This table collects the volume per atom and band gap of 10 crystals that contain selenium. Each value was calculated in CP2K 2026.2 with LDA.

```
crystal,structure,volume per atom (Å³),band gap (eV)
Hg6SeS5,P3m1,25.33,0.00
Cd2TeSe,C2/m,24.32,0.00
GaSe,zinc blende,27.07,0.00
Ge4TeSeS2,Pmmm,21.01,0.00
Cd4Te3Se,R3m,32.00,0.25
SiSe2,CdI2 type,20.79,0.30
Cd4Se3S,Cm,26.74,0.49
MoSeS,P-3m1,18.28,0.50
Cd4SeS3,P-43m,25.15,0.71
CsInSe2,I4/mcm,31.09,1.62
```

Hg6SeS5 and Cd4SeS3 have nearly the same volume per atom, 25.33 Å³ and 25.15 Å³, but clearly different values of band gap, 0.00 eV and 0.71 eV. Knowing the volume per atom of a crystal in this table gives no clear indication of its band gap. Splitting the table by whether the crystals contain tellurium gives a mean band gap of 0.08 eV for those 3 and 0.52 eV for the rest.